Results for crystals that contain sulfur: band gaps

The table below lists the band gaps of 10 crystals that contain sulfur, as they were calculated with PBE0 in VASP. Before these calculations, the structures had been relaxed with a different method, PBE+D3(BJ). The mean atomic mass listed in the table followed from the formula alone, not from the calculations.

\begin{tabular}{lrrr}
\hline
crystal & structure & band gap (eV) & mean atomic mass (u) \\
\hline
SiS2 & Ibam & 4.480 & 31 \\
Ga2SeS & P-6m2 & 2.607 & 63 \\
ZrSnS4 & P3m1 & 2.428 & 56 \\
PtSnS4 & P2/m & 2.043 & 74 \\
In2S3 & P-3m1 & 2.007 & 65 \\
W2Se3S & P3m1 & 1.957 & 106 \\
HfSnSe3S & P3m1 & 1.874 & 94 \\
Mo2Se3S & P-6m2 & 1.508 & 77 \\
Bi4Te3S3 & R3m & 1.159 & 131 \\
Sb2S3 & R-3m & 1.071 & 68 \\
\hline
\end{tabular}

As a tendency, the band gap decreased across the table as the mean atomic mass increased. An exception was found in W2Se3S and Sb2S3. Although the mean atomic mass was higher for W2Se3S (106 u) than for Sb2S3 (68 u), the band gap of W2Se3S was larger: 1.957 eV against 1.071 eV. The band gap ranged from 1.071 eV for Sb2S3 to 4.480 eV for SiS2.